Calculated effective electron mass and density of crystals of space group R32 that contain oxygen

The 12 crystals of space group R32 that contain oxygen in the table below were calculated with r2SCAN in the unnamed plane-wave code, and for each we give the effective electron mass and density.

```
crystal	electron mass (mₑ)	density (g/cm³)
Sc4S3O3	1.9	3.381
SrSc2ZrO6	0.8	4.779
MgAl2SnO6	0.4	5.110
ScInO3	0.4	5.636
CaHfAl2O6	0.8	6.260
BaSc2HfO6	0.5	6.332
ScAl2BiO6	0.5	6.614
YAl2BiO6	0.4	7.126
LaLuAl2O6	1.5	7.371
LaAl2BiO6	0.3	7.626
LiTa2AgO6	0.6	8.287
HfAl2PbO6	0.9	8.527
```

The density ranges from 3.381 g/cm³ for Sc4S3O3 to 8.527 g/cm³ for HfAl2PbO6. The density and the effective electron mass vary largely independently of each other across the table. Averaged over the 5 crystals that contain scandium, the density is 5.348 g/cm³. For the remaining crystals it is 7.187 g/cm³.